# Work function and density of states near the Fermi level of films that contain titanium

We ran rev-vdW-DF2 calculations in VASP on 10 films that contain titanium, and what you see in the table are the resulting work function and density of states near the Fermi level. The structures weren't relaxed again. They had been relaxed with PBEsol before.

```
crystal       crystal structure    film  work function (eV)  DOS within 0.2 eV of the Fermi level (states/eV per atom)
TiN(110)              rock salt   7.4 Å               3.379                                                        0.5
TiNb(100)                  Cmmm   4.8 Å               3.769                                                        1.5
TiNbSi2(010)               Immm   4.5 Å               3.964                                                        0.6
TiSe(10-10)           NiAs type  11.6 Å               4.150                                                        0.9
TiGe2(100)                 Fddd   6.2 Å               4.243                                                        0.9
TiSi(001)                  Pnma   7.4 Å               4.287                                                        1.1
HfTiC2(110)              P4/mmm   8.9 Å               4.338                                                        0.2
TiRh2W(110)              P4/mmm   7.9 Å               4.505                                                        1.0
TiGaSb(100)                Fdd2   3.9 Å               4.610                                                        0.7
Ti2W3(100)                 C2/m   6.4 Å               4.640                                                        1.2
```

Among these crystals, Ti2W3(100) has the largest work function, 4.640 eV, while TiN(110) has the smallest, 3.379 eV. Work function and density of states near the Fermi level don't seem to be connected in any clear way for these crystals.